Using CP2K, the maximum shift of a host atom and outward shift of the neighbours of the 14 point defects in crystals that contain tellurium collected in this table were computed with rev-vdW-DF2.

| crystal | crystal structure | defect | max. shift of a host atom (Å) | mean outward shift of neighbours (Å) |
|---|---|---|---|---|
| NbMoTe4 | P-6m2 | Te vacancy (next to 3 Nb), cell of 23 atoms | 0.6 | 0.297 |
| WMoTe4 | P-6m2 | Mo-on-Te antisite (next to 3 W), cell of 24 atoms | 0.3 | -0.296 |
| Ge2Sb2Te5 | P-3m1 | Sb vacancy, cell of 35 atoms | 0.3 | -0.038 |
| InTe | P-6m2 | Te vacancy (site 2 of 2), cell of 31 atoms | 0.3 | -0.291 |
| Sn2TeSe2S | Pm | S vacancy, cell of 23 atoms | 0.2 | 0.223 |
| Pt2TeSeS2 | P3m1 | Pt-on-Se antisite, cell of 24 atoms | 0.2 | -0.053 |
| PtGeSb2Te5 | P3m1 | Sb vacancy (site 2 of 2), cell of 35 atoms | 0.2 | -0.116 |
| ZrPtTeSe3 | P3m1 | Se-on-Pt antisite, cell of 24 atoms | 0.2 | 0.145 |
| SnPbTeSe | R3m | Pb vacancy, cell of 27 atoms | 0.2 | 0.069 |
| LiSbTe2 | P-3m1 | Sb-on-Te antisite, cell of 36 atoms | 0.1 | -0.047 |
| TaWTe4 | P-6m2 | W vacancy, cell of 23 atoms | 0.1 | -0.035 |
| Mo4Te6SeS | Pm | Te vacancy (site 3 of 6), cell of 23 atoms | 0.1 | -0.042 |
| WMoTe2Se2 | P-6m2 | Se vacancy, cell of 23 atoms | 0.1 | -0.062 |
| W3MoTe4Se4 | Pm | Mo-on-W antisite (next to 2 Se, 4 Te and 2 W), cell of 24 atoms | 0.0 | 0.000 |

With 0.297 Å, the Te vacancy in NbMoTe4 shows the largest outward shift of the neighbours in the table, while the smallest outward shift of the neighbours, -0.296 Å, belongs to the Mo-on-Te antisite in WMoTe4. Comparing the outward shift of the neighbours with the maximum shift of a host atom across the table reveals no systematic trend.